## Minimum optical phonon frequency, mean nearest-neighbour distance, density and formation energy calculated for crystals of space group P-3m1 that contain bromine

Calculations with PET-MAD-S 1.6 in UPET 0.3.1 provided the minimum optical phonon frequency, mean nearest-neighbour distance, density and formation energy of the 13 crystals of space group P-3m1 that contain bromine listed here.

```
crystal,min. optical phonon at Γ (cm⁻¹),mean nearest-neighbour distance (Å),density (g/cm³),formation energy (eV/atom)
CsTlBr2,27.59,3.44,4.851,-1.5807
Cs2NaBr3,38.99,3.35,3.685,-2.0070
KTlBr2,37.02,3.32,4.528,-1.5716
KInBr2,30.26,3.31,3.587,-1.4291
K2AgBr3,42.38,3.11,3.770,-1.5557
Ba2MgBr6,-152.78,3.02,4.203,-2.2608
KAgBr2,55.38,3.01,4.340,-1.2766
KAuBr2,-27.82,3.01,5.609,-0.9361
SrHfBr2,50.16,2.96,7.135,-0.8057
Na2CuBr3,-28.09,2.83,4.115,-1.3385
CuAg2Br3,18.52,2.78,6.421,-0.4459
Rb2LiRhBr6,23.67,2.74,4.215,-1.5238
Al2GaBr9,-108.77,2.51,3.630,-0.8938
```

In this set, Ba2MgBr6 has the lowest formation energy, -2.2608 eV/atom, and CuAg2Br3 the highest, -0.4459 eV/atom. In general, the mean nearest-neighbour distance is smaller where the formation energy is higher. KAuBr2 does not follow this tendency: its formation energy is higher than that of Rb2LiRhBr6 (-0.9361 eV/atom compared with -1.5238 eV/atom), yet its mean nearest-neighbour distance is larger (3.01 Å compared with 2.74 Å). KTlBr2 is also an exception: its formation energy is higher than that of Ba2MgBr6 (-1.5716 eV/atom against -2.2608 eV/atom), yet its mean nearest-neighbour distance is larger (3.32 Å against 3.02 Å). In the table of phonon frequencies, imaginary modes are listed as negative values. A structure with such a mode is not stable in the form given.